## Calculated work function and net spin moment per atom of single layers

These are calculated values, not measured ones: work function and net spin moment per atom for 7 single layers, computed with RPBE using VASP. The crystal structures were relaxed with PBEsol beforehand, and these calculations use those geometries.

\begin{tabular}{lrr}
\hline
crystal & work function (eV) & net moment per atom (μB) \\
\hline
CoRuCl6 & 5.89 & 0.124 \\
Cr3Te4 & 4.80 & 1.433 \\
Cr3S4 & 5.17 & 1.348 \\
VS2 & 5.79 & 0.320 \\
VSnSe3S & 5.29 & 0.153 \\
FePS3 & 4.91 & 0.656 \\
Cr3Se4 & 4.99 & 1.429 \\
\hline
\end{tabular}

There is a tendency for the work function to be smaller where the net spin moment per atom is larger. Compare Cr3S4 with FePS3: at 1.348 μB against 0.656 μB, the net spin moment per atom of Cr3S4 is larger, while its work function of 5.17 eV is larger than the 4.91 eV of FePS3.